Calculations with PBEsol in VASP 6.6.1 gave the bulk modulus, refractive index and Young's modulus of 9 crystals of space group P-6m2, which are listed here.

```
crystal      bulk modulus (GPa)  long-wavelength refractive index  Young's modulus (GPa)
CsRbZn2Br6                16.07                              1.90                   12.9
K3IBr2                    14.03                              1.66                   17.0
Sc2CuAgO4                141.95                              2.47                  116.8
BaSrO2                    82.67                              2.09                   99.7
Cs2Mg2I3Br3               12.65                              1.86                   10.1
Al2CuAgO4                176.49                              2.41                  187.4
Na2Be3S4                  38.33                              1.96                   49.2
Sc5AlN6                  174.19                              2.73                  191.9
Y2ScAlO6                 171.31                              2.02                  200.2
```

The refractive index ranges from 1.66 for K3IBr2 to 2.73 for Sc5AlN6. The bulk modulus is mostly higher where the refractive index is higher, though not in every case.

Sc2CuAgO4 and Al2CuAgO4 run against this tendency: Sc2CuAgO4 has the higher refractive index (2.47 against 2.41), yet its bulk modulus is lower (141.95 GPa against 176.49 GPa). The mean refractive index is 1.81 among the 3 crystals that contain bromine and 2.28 among the others.